**Crystals of space group P-43m: volume per atom, transverse speed of sound, elastic constant C12 and Poisson's ratio**

Calculated volume per atom, transverse speed of sound, elastic constant C12 and Poisson's ratio are given for 15 crystals of space group P-43m. The calculations used PET-OMat-S and were run in UPET.

```
crystal     volume per atom (Å³)  transverse speed of sound (km/s)  C12 (GPa)  Poisson's ratio
Mg3Cu3As4                 20.270                               1.9       52.6             0.38
AlIn3N4                   14.536                               3.4      106.3             0.28
W3SiC4                    12.434                               2.1      211.2             0.41
Cd4SeS3                   27.051                               1.9       43.7             0.35
Rb4MoSe4                  38.344                               1.4        7.2             0.28
Zr4Co4Sb3P                18.037                               3.3       57.9             0.23
Cu3AsSe4                  22.111                               1.7       56.3             0.38
Mg3Cu3P4                  18.022                               2.6       58.8             0.36
In4Sb3As                  34.754                               1.9       29.4             0.28
Zn4SeS3                   21.021                               2.7       52.1             0.29
In3BP4                    21.888                               2.9       55.0             0.27
Si3P4                     18.803                               4.7       45.7             0.18
GaAl3N4                   10.924                               5.5      138.0             0.24
ZnHg3Se4                  28.877                               1.5       38.5             0.33
Be4SeS3                   15.184                               4.6       57.9             0.21
```

Crystals with a larger volume per atom tend to have a lower elastic constant C12, though not in every case. A counterexample is Cu3AsSe4 against Si3P4: its volume per atom is larger (22.111 Å³ against 18.803 Å³), but its elastic constant C12 of 56.3 GPa is higher than the 45.7 GPa of Si3P4. Rb4MoSe4 has the largest volume per atom in this set (38.344 Å³). The smallest value is that of GaAl3N4 (10.924 Å³).